For 17 crystals that contain silicon, bulk modulus, shear modulus and transverse speed of sound were calculated with PET-OMat-S in UPET 0.3.1 and are tabulated below. The mean atomic mass is not a calculated result but follows from the formula.

| crystal | structure | bulk modulus (GPa) | mean atomic mass (u) | shear modulus (GPa) | transverse speed of sound (km/s) |
|---|---|---|---|---|---|
| Mo6SiGe | Pm-3 | 234.27 | 85 | 117 | 3.533 |
| TiSi4GeN8 | I-4 | 219.04 | 25 | 113 | 5.412 |
| HfNiRuSi2 | I-4m2 | 186.41 | 79 | 81 | 3.000 |
| NiSi | P2_13 | 179.54 | 43 | 40 | 2.509 |
| VCoPt2Si4 | Pm | 165.94 | 77 | 65 | 2.688 |
| Pd3Pt3SiGe2 | Pm | 161.56 | 120 | 39 | 1.731 |
| Co4RuSi10 | C2/m | 156.94 | 41 | 61 | 3.432 |
| Ta3SiGe5 | C2 | 155.05 | 104 | 96 | 3.002 |
| Co3Ni2Si10 | I4/mmm | 154.73 | 38 | 54 | 3.303 |
| Co3Mo3Si2Sn2 | Pm | 153.14 | 76 | 56 | 2.636 |
| NiPtSiGe | Pmm2 | 149.25 | 89 | 45 | 2.090 |
| ZrTiVSi6 | P2 | 141.89 | 40 | 97 | 4.614 |
| TiTaSi2 | P4/mmm | 133.43 | 71 | 41 | 2.404 |
| Si2GeC | P-4m2 | 113.75 | 35 | 52 | 3.689 |
| Si5GeSnC3 | Cm | 87.36 | 37 | 62 | 3.927 |
| Si14GeSn | P-42m | 80.51 | 37 | 56 | 4.428 |
| ScSi3 | Cu3Au type | 73.40 | 32 | 28 | 2.846 |

- The shear modulus is highest for Mo6SiGe, at 117 GPa, and lowest for ScSi3, at 28 GPa.
- A higher shear modulus tends to go with a higher transverse speed of sound.
- VCoPt2Si4 and Si2GeC run against this trend. The shear modulus of VCoPt2Si4 is higher (65 GPa against 52 GPa), but its transverse speed of sound is lower (2.688 km/s against 3.689 km/s).
- Ta3SiGe5 and ZrTiVSi6 have nearly the same shear modulus (96 GPa and 97 GPa) but clearly different transverse speeds of sound (3.002 km/s and 4.614 km/s).